We look at 11 crystals of space group Pm-3m. The table gives their linear thermal expansion coefficient at 300 K and transverse speed of sound. The values were calculated in Quantum ESPRESSO with PBEsol. The mean atomic mass was worked out from the formula. It is not a result of the calculations.

| crystal | mean atomic mass (u) | linear thermal expansion at 300 K (×10⁻⁶/K) | transverse speed of sound (km/s) |
|---|---|---|---|
| SrPb3Te4 | 152.5 | 21.92 | 1.761 |
| Pb4TeSe3 | 149.2 | 24.52 | 1.851 |
| SrPb3Se4 | 128.1 | 21.00 | 1.921 |
| SrPb3S4 | 104.7 | 19.93 | 2.166 |
| Sr3PbO | 97.2 | 16.26 | 2.499 |
| La4P3Te | 97.0 | 9.96 | 2.747 |
| Rb4ICl3 | 71.9 | 46.62 | 1.533 |
| HfNb3C4 | 63.2 | 5.42 | 4.786 |
| Y3ScS4 | 55.0 | 11.99 | 3.251 |
| K4ICl3 | 48.7 | 44.61 | 1.896 |
| Ti3AlN4 | 28.3 | 7.27 | 6.169 |

Rb4ICl3 has the largest linear thermal expansion coefficient at 300 K in the table, 46.62 ×10⁻⁶/K. The smallest linear thermal expansion coefficient at 300 K belongs to HfNb3C4, with 5.42 ×10⁻⁶/K. As a rule, the linear thermal expansion coefficient at 300 K is smaller in the crystals whose transverse speed of sound is higher. The rule is not strict. The trend fails for K4ICl3 and SrPb3Te4. Their transverse speed of sound values are 1.896 km/s and 1.761 km/s. Their linear thermal expansion coefficient at 300 K values are 44.61 ×10⁻⁶/K and 21.92 ×10⁻⁶/K. The linear thermal expansion coefficient at 300 K of K4ICl3 is larger, although its transverse speed of sound is higher. SrPb3Se4 and K4ICl3 have nearly the same transverse speed of sound, 1.921 km/s and 1.896 km/s. Their linear thermal expansion coefficient at 300 K differs clearly: 21.00 ×10⁻⁶/K against 44.61 ×10⁻⁶/K. Consider SrPb3S4 19.93 ×10⁻⁶/K, SrPb3Se4 21.00 ×10⁻⁶/K, SrPb3Te4 21.92 ×10⁻⁶/K. Only one element is replaced, by the next one down the group. The linear thermal expansion coefficient at 300 K goes up every time.